Data for crystals that contain ruthenium: calculated density of states near the Fermi level, Fermi velocity and density

Listed here are 11 crystals that contain ruthenium with their density of states near the Fermi level, Fermi velocity and density. These are calculated values, obtained with revTPSS in VASP 6.6.1, not measurements.

```
crystal  structure  DOS within 0.2 eV of the Fermi level (states/eV per atom)  mean Fermi velocity (×10⁵ m/s)  density (g/cm³)
RuW3          P2/m                                                       0.84                           4.525           17.678
IrRu        P4/nmm                                                       0.87                           6.479           17.669
RhRu        P4/nmm                                                       1.04                           5.529           12.460
PdRu        P4/nmm                                                       1.03                           4.617           12.265
NiRu          R-3m                                                       1.27                           3.743           11.049
NiRu        P4/nmm                                                       1.31                           3.498           11.037
NbRu     CsCl type                                                       1.53                           3.401           10.325
VRu      CsCl type                                                       1.57                           3.090            9.547
AlGaRu2     P4/mmm                                                       0.82                           4.510            9.334
LiGa2Ru    Heusler                                                       0.41                           7.126            7.717
RuSi2     fluorite                                                       0.72                           5.795            5.852
```

Sorting the table by the density of states near the Fermi level leaves the density without any clear pattern. Among these crystals the density is highest for RuW3 and lowest for RuSi2, with values of 17.678 g/cm³ and 5.852 g/cm³.